The table lists the mean nearest-neighbour distances of 7 crystals of space group Imm2 that contain arsenic, calculated with PBEsol+D3 in SIESTA 5.4.2. Unlike the other columns, the mean atomic mass comes from the formula, not from the calculations.

```
crystal	mean nearest-neighbour distance (Å)	mean atomic mass (u)
In3SbAsP	2.634	95.4
In3AsP2	2.559	80.2
Ga3SbAs2	2.485	80.1
Ga5Sb4As	2.576	91.1
GaIn2As3	2.518	87.4
Al3AsP2	2.381	36.3
Ga3AsP2	2.370	57.7
```

Crystals with a higher mean atomic mass tend to have a larger mean nearest-neighbour distance as well. GaIn2As3 is an exception: its mean atomic mass is higher than that of In3AsP2 (87.4 u against 80.2 u), yet its mean nearest-neighbour distance is smaller (2.518 Å against 2.559 Å). In3SbAsP has the largest mean nearest-neighbour distance in the table, at 2.634 Å, and Ga3AsP2 the smallest, at 2.370 Å. The mean nearest-neighbour distance shows no steady trend down the group in Al3AsP2 2.381 Å, Ga3AsP2 2.370 Å, In3AsP2 2.559 Å.